Results for crystals that contain arsenic: band gaps

Using GPAW 26.7.0 at the HSE06@PBE level, the band gaps were computed for 15 crystals that contain arsenic, and the table below reports them. A prior relaxation with PBEsol provided the crystal structures on which these calculations are based. The mean atomic mass listed here is derived from the formula, not computed by the workflow.

```
crystal         structure  mean atomic mass (u)  band gap (eV)
AlGa2InSb2As2          Pm                    84            0.8
AlTlAsP              Pmm2                    84            0.8
Ga2InAs3           Cmc2_1                    80            0.9
CaInAs               P3m1                    77            0.3
NaAsTeSe              R3m                    76            1.4
AlInAs2            Pmn2_1                    73            1.4
AlIn2As2P            Imm2                    73            1.3
Ga3As2P              Pmm2                    65            1.7
AgAsS2                R-3                    62            1.9
Al2In2AsP3           Fmm2                    56            2.0
AgAsO2               C2/m                    54            3.0
Al3Ga2As3P2            Cm                    51            2.1
AlGaAsP        I2_12_12_1                    51            2.1
Al2AsP               Pmm2                    40            2.1
B3AsP2              I-4m2                    28            1.8
```

Of the crystals in the table, AgAsO2 has the largest band gap, at 3.0 eV, and CaInAs the smallest band gap, at 0.3 eV. The two properties tend to move in opposite directions: where the mean atomic mass is higher, the band gap is usually smaller.

The tendency does not hold for AgAsO2 and B3AsP2. Here the crystal with the higher mean atomic mass is AgAsO2 (54 u against 28 u), but the band gap of AgAsO2 (3.0 eV) is larger than that of B3AsP2 (1.8 eV). A mean band gap of 1.1 eV is found for the 6 crystals that contain indium, and one of 1.9 eV for the remaining crystals.